Surface energy, electron affinity and mean nearest-neighbour distance of films that contain tellurium

This table covers 6 films that contain tellurium. For each, it gives the surface energy, electron affinity and mean nearest-neighbour distance, calculated with PBEsol in VASP.

```
crystal          crystal structure    film  surface energy (J/m²)  electron affinity (eV)  mean nearest-neighbour distance (Å)
TiRuTe(110)           half-Heusler   6.4 Å                  1.524                     3.9                                 2.53
Cd5Te4Se(11-20)                R3m   4.5 Å                  0.230                     3.5                                 2.69
Pb5Te2S3(11-20)               R-3m   4.3 Å                  0.249                     3.3                                 2.76
Mg4TeSe3(010)                   Cm  10.8 Å                  0.408                     3.5                                 2.56
MgHg4Te5(100)                I-4m2   4.6 Å                  0.178                     3.8                                 2.75
Ge2TeS(11-20)                  R3m   4.0 Å                  0.241                     4.0                                 2.52
```

The electron affinity ranges from 3.3 eV for Pb5Te2S3(11-20) to 4.0 eV for Ge2TeS(11-20). Mean nearest-neighbour distance and electron affinity mostly run in opposite directions. A larger mean nearest-neighbour distance usually comes with a smaller electron affinity. Compare MgHg4Te5(100) with Mg4TeSe3(010). The mean nearest-neighbour distance of MgHg4Te5(100) is larger, at 2.75 Å against 2.56 Å. But its electron affinity is larger, at 3.8 eV against 3.5 eV.